I calculated the mean nearest-neighbour distance and density of 14 crystals that contain mercury with PET-OMAD-S in UPET and list the results in the table below. I list the mean atomic mass for reference. It follows from the chemical formula rather than from the calculations.

| crystal | mean nearest-neighbour distance (Å) | mean atomic mass (u) | density (g/cm³) |
|---|---|---|---|
| Cd2HgC3N6 (C2/m) | 1.520 | 45.5 | 5.67 |
| Mg3Hg2O5 (Immm) | 2.106 | 55.4 | 8.01 |
| ZrCuAgHgS4 (I-4) | 2.351 | 73.9 | 5.57 |
| ZnBe2Cd4HgSe8 (Cm) | 2.409 | 85.3 | 5.83 |
| ZnCdHgS3 (Imm2) | 2.432 | 79.1 | 5.73 |
| HgSi4 (Fmmm) | 2.446 | 62.6 | 5.60 |
| ZnCd2HgS4 (P3m1) | 2.450 | 77.4 | 5.48 |
| Hg2GeSe4 (I-42m) | 2.459 | 112.8 | 6.77 |
| Zn3HgSe4 (R3m) | 2.460 | 89.1 | 6.20 |
| CdHgTeS (P3m1) | 2.610 | 118.2 | 6.65 |
| AgAuHg2 (Pmm2) | 2.926 | 176.5 | 15.69 |
| HgPbTeSe (P4/mmm) | 2.940 | 153.6 | 9.02 |
| Sr2InTlHg4 (R-3m) | 3.211 | 162.1 | 10.33 |
| NaSrHg2 (Heusler) | 3.291 | 127.9 | 7.75 |

NaSrHg2 shows the largest mean nearest-neighbour distance in the table, 3.291 Å, while Cd2HgC3N6 shows the smallest, 1.520 Å. As a rule, though not without exceptions, the crystals with a larger mean nearest-neighbour distance are also those whose mean atomic mass is higher. Compare NaSrHg2 and AgAuHg2. The mean nearest-neighbour distance of NaSrHg2 is larger (3.291 Å against 2.926 Å), but its mean atomic mass is lower (127.9 u against 176.5 u), contrary to the tendency.